**Minimum direct gaps calculated for crystals that contain chlorine**

We calculated the minimum direct gaps of 13 crystals that contain chlorine with LDA, using Quantum ESPRESSO, and collect the results in the table below. The structures entering the calculations were taken from an earlier relaxation with PBE. The mean atomic mass listed in the table is not a calculated quantity but follows directly from the chemical formula.

| crystal | structure | minimum direct gap (eV) | mean atomic mass (u) |
|---|---|---|---|
| Ag2BrCl | P3m1 | 0.844 | 83 |
| Cs2PdCl6 | Fm-3m | 1.363 | 65 |
| CsRbSnBr2Cl4 | I-4m2 | 1.795 | 71 |
| Cs4TiGeCl12 | R-3m | 2.161 | 60 |
| Cs2AgAsCl6 | Fm-3m | 2.188 | 66 |
| Li6HgCl8 | Fm-3m | 2.209 | 35 |
| Sr2TeCl2 | Ibam | 2.284 | 75 |
| AlTlCl4 | I4/mcm | 3.353 | 62 |
| CaHCl | P6_3/mmc | 3.369 | 26 |
| Li6CdCl8 | Fm-3m | 3.836 | 29 |
| SrMgCl4 | R-3m | 4.005 | 42 |
| Li6ZnCl8 | Fm-3m | 4.119 | 26 |
| LiCl | wurtzite | 5.496 | 21 |

The minimum direct gap and the mean atomic mass are inversely correlated: where the minimum direct gap is larger, the mean atomic mass is usually lower. For Sr2TeCl2 and Cs2PdCl6 the trend is reversed: Sr2TeCl2 has the larger minimum direct gap of the two (2.284 eV against 1.363 eV), while its mean atomic mass is higher (75 u against 65 u).

Of all entries, the minimum direct gap is largest for LiCl, at 5.496 eV, and smallest for Ag2BrCl, at 0.844 eV. Cs2AgAsCl6 and Li6HgCl8 have nearly the same minimum direct gap (2.188 eV and 2.209 eV) but clearly different values of the mean atomic mass (66 u and 35 u). Along the series Li6ZnCl8 4.119 eV, Li6CdCl8 3.836 eV, Li6HgCl8 2.209 eV, in which a single element is replaced by the next member down its group, the minimum direct gap decreases at every step.